### Table of gap between filled and empty levels, distance to the site's neighbours and change in volume per atom for point defects in crystals that contain tin

I computed the gap between filled and empty levels, distance to the site's neighbours and change in volume per atom of 6 point defects in crystals that contain tin at the rVV10 level with the unnamed code, and the table below summarizes the values.

```
crystal     crystal structure                      defect  gap between filled and empty levels (eV)  mean distance to neighbours (Å)  change in volume (%)
Mg2ZnSn5O8               Pmm2  Li-doped, cell of 32 atoms                                       0.0                            2.050                 -1.62
Mg3Sn5O8                 P4mm  Ga-doped, cell of 32 atoms                                       0.2                            2.087                 -1.12
SnS2                   P6_3mc  Er-doped, cell of 24 atoms                                       0.0                            2.705                 -0.44
SnSe2               CdI2 type  Lu-doped, cell of 27 atoms                                       0.0                            2.828                 -0.35
Zr2Sn2SeS7               P3m1                    3.57% Br                                       0.0                            2.847                  0.50
GeSnS3                 P2_1/c  Br-doped, cell of 40 atoms                                       0.2                            2.706                  1.60
```

I obtain the largest change in volume per atom for Br-doped GeSnS3, with 1.60 %, and the smallest for Li-doped Mg2ZnSn5O8, with -1.62 %. There is a general tendency for the change in volume per atom to be larger when the distance to the site's neighbours is larger. This does not hold for Lu-doped SnSe2 and Br-doped GeSnS3. Although the distance to the site's neighbours of Lu-doped SnSe2 is larger (2.828 Å compared with 2.706 Å), its change in volume per atom of -0.35 % is smaller than the 1.60 % of Br-doped GeSnS3.